Crystals of space group P2_1/c: calculated band gap, mean nearest-neighbour distance and formation energy

For 12 crystals of space group P2_1/c we calculated the band gap, mean nearest-neighbour distance and formation energy with PBE, using SIESTA 5.4.2. The results are collected in the table below. The mean atomic mass follows from the formula, so it does not depend on the method used.

```
crystal,mean atomic mass (u),band gap (eV),mean nearest-neighbour distance (Å),formation energy (eV/atom)
CdSb4,119.9,0.000,2.897,0.061
ZnSb4,110.5,0.000,2.822,0.109
K2GeBr6,70.0,0.799,2.726,-1.414
ZrHfSe4,97.6,0.000,2.651,-1.248
RuOsP4,69.2,0.678,2.295,-0.585
KAgO2,44.7,0.389,2.198,-0.712
Sr2ZrHfO6,54.1,3.733,2.192,-3.451
HfNbO4,55.9,0.000,2.061,-2.984
TiMoN,52.6,0.000,2.053,-0.961
TaNO,70.3,1.877,2.032,-2.075
CuF2,33.8,0.000,1.994,-1.509
SrMgO4,29.3,2.425,1.766,-1.809
```

- In most rows, a larger mean nearest-neighbour distance is paired with a higher mean atomic mass. Treat this as a tendency, not a rule.
- KAgO2 and TaNO go against this tendency. The mean nearest-neighbour distance of KAgO2 (2.198 Å) is larger than that of TaNO (2.032 Å), yet its mean atomic mass (44.7 u) is lower than the mean atomic mass of TaNO (70.3 u).
- TaNO and CuF2 have nearly the same mean nearest-neighbour distance (2.032 Å and 1.994 Å), but clearly different mean atomic mass: 70.3 u against 33.8 u.
- The mean nearest-neighbour distance spans a range from 1.766 Å for SrMgO4 up to 2.897 Å for CdSb4.

Expect band gaps from PBE to be smaller than measured values in most cases.